The table lists the minimum direct gaps of 7 crystals that contain hafnium, which we calculate with MS2 in GPAW. We relax the crystal structures with r2SCAN before these calculations. We take the mean atomic mass from the formula, not from the calculations.

| crystal | structure | mean atomic mass (u) | minimum direct gap (eV) |
|---|---|---|---|
| SrHfAl2O6 | P4/mmm | 42 | 2.977 |
| CaHfO3 | cubic perovskite | 53 | 4.342 |
| HfAl2PbO6 | P4/mmm | 54 | 3.010 |
| NaHfNbPbO6 | F-43m | 60 | 2.898 |
| HfTiPb2O6 | P4mm | 74 | 2.827 |
| HfSnC2 | P-4m2 | 80 | 1.325 |
| HfC | P6_3mc | 95 | 0.978 |

Of all entries, CaHfO3 shows the largest minimum direct gap (4.342 eV) and HfC the smallest minimum direct gap (0.978 eV). As a tendency, the table pairs a higher mean atomic mass with a smaller minimum direct gap. CaHfO3 and SrHfAl2O6 go against this tendency. The mean atomic mass of CaHfO3 is higher (53 u against 42 u), yet its minimum direct gap is larger (4.342 eV against 2.977 eV).